Calculated lattice parameter c, density and volume per atom for crystals of space group Fmm2

For 9 crystals of space group Fmm2, lattice parameter c, density and volume per atom were computed with vdW-DF-C09, using SIESTA, and are collected below. Mean atomic mass comes from the chemical formula, not from the calculations.

```
crystal      mean atomic mass (u)  c (Å)  density (g/cm³)  volume per atom (Å³)
Cd3Sn5S8                    74.20   7.53             5.24                 23.52
Cd3Sn5Se8                   97.66   7.77             6.08                 26.68
Al3NiCu2                    44.46   8.40             5.48                 13.46
Al3Cu2Ag                    52.65   8.50             5.90                 14.83
Al3Cu2Ir                    66.71   8.59             8.04                 13.78
Cd3Sn5O8                    66.17   8.89             6.37                 17.24
Sn2Se3S                     84.40   8.96             5.59                 25.05
Pb2Se3S                    113.90   9.02             7.22                 26.18
Ga2In2TeSe3                 91.70  11.32             5.79                 26.29
```

Of all entries, Cd3Sn5Se8 comes out with the largest volume per atom (26.68 Å³) and Al3NiCu2 with the smallest volume per atom (13.46 Å³). On the whole, volume per atom and mean atomic mass rise together. Where the volume per atom is larger, the mean atomic mass is mostly higher too. Not every pair follows the tendency. The volume per atom of Cd3Sn5Se8 is larger than that of Pb2Se3S (26.68 Å³ versus 26.18 Å³), while its mean atomic mass of 97.66 u is lower than the 113.90 u of Pb2Se3S. Averaged over the 3 crystals that contain copper, the volume per atom is 14.02 Å³. The remaining crystals average 24.16 Å³.